## Outward shift of the neighbours, maximum shift of a host atom and defect formation energy computed for point defects in crystals that contain indium

The following data cover 9 point defects in crystals that contain indium. For each crystal they give the outward shift of the neighbours, maximum shift of a host atom and defect formation energy, calculated with PBEsol in VASP 6.6.1.

```
crystal	crystal structure	defect	mean outward shift of neighbours (Å)	max. shift of a host atom (Å)	defect formation energy (eV)
Y2ScInN4	R3m	Sc-on-Y antisite (site 2 of 2), cell of 32 atoms	-0.06	0.068	-0.2
YScInN3	I4mm	Sc vacancy, cell of 29 atoms	0.24	0.369	8.9
InAg3	P-3m1	Ag vacancy (next to 9 Ag and 3 In), cell of 35 atoms	-0.03	0.094	0.8
AlInSbP	Pmm2	In-on-Al antisite, cell of 32 atoms	0.14	0.147	0.4
In2BAsP2	I-4m2	In-on-As antisite, cell of 30 atoms	0.14	0.304	1.4
Al2InP3	Imm2	P vacancy (next to 2 Al and 2 In), cell of 29 atoms	-0.21	0.482	3.1
In2SbP	P-4m2	In-on-Sb antisite, cell of 32 atoms	-0.02	0.197	1.4
AlGaInSb3	Cm	Ga-on-In antisite (site 2 of 2), cell of 24 atoms	-0.12	0.134	-0.1
ZnIn2S4	–	S vacancy (next to 3 Zn), sheet, cell of 27 atoms	0.58	0.640	1.9
```

The data show a tendency for the maximum shift of a host atom and the defect formation energy to move together. A crystal with a larger maximum shift of a host atom mostly has a higher defect formation energy. A counterexample is found in the S vacancy in ZnIn2S4 and the Sc vacancy in YScInN3. With 0.640 Å against 0.369 Å, the S vacancy in ZnIn2S4 has the larger maximum shift of a host atom. With 1.9 eV against 8.9 eV, its defect formation energy is still lower than that of the Sc vacancy in YScInN3. Each defect is taken as neutral. Its energy is defined for atoms exchanged with the pure elements.